The table below lists the formation energies of 10 crystals that contain hafnium, which I calculated with rev-vdW-DF2 in VASP. The column with the mean atomic mass is determined by the formula of each crystal rather than by the calculations.

```
crystal      structure  formation energy (eV/atom)  mean atomic mass (u)
Hf3SnTe6Se2       P3m1                       -0.57                131.48
Hf3TiTe6Se2       P3m1                       -0.76                125.57
ZrHfTi2Te8        P2/m                       -0.78                115.52
Hf2GaC        P6_3/mmc                       -0.83                109.68
HfPtSe2S2         P3m1                       -0.97                 99.27
ZrHfTaNbSe8       P2/m                       -1.06                 97.94
Hf2TiSe6          C2/m                       -1.27                 97.63
ZrHfTiSe6         P3m1                       -1.27                 87.93
HfCdGe2O5         P3m1                       -1.70                 57.35
ZrHfS4            C2/m                       -1.72                 66.33
```

The formation energy ranges from -1.72 eV/atom for ZrHfS4 to -0.57 eV/atom for Hf3SnTe6Se2. As a rule, though with some exceptions, I find a higher mean atomic mass for crystals whose formation energy is higher. This does not hold for HfCdGe2O5 and ZrHfS4. Although the formation energy of HfCdGe2O5 is higher (-1.70 eV/atom compared with -1.72 eV/atom), its mean atomic mass of 57.35 u is lower than the 66.33 u of ZrHfS4. Separating the 3 crystals that contain tellurium from the rest gives mean formation energies of -0.70 eV/atom and -1.26 eV/atom, respectively.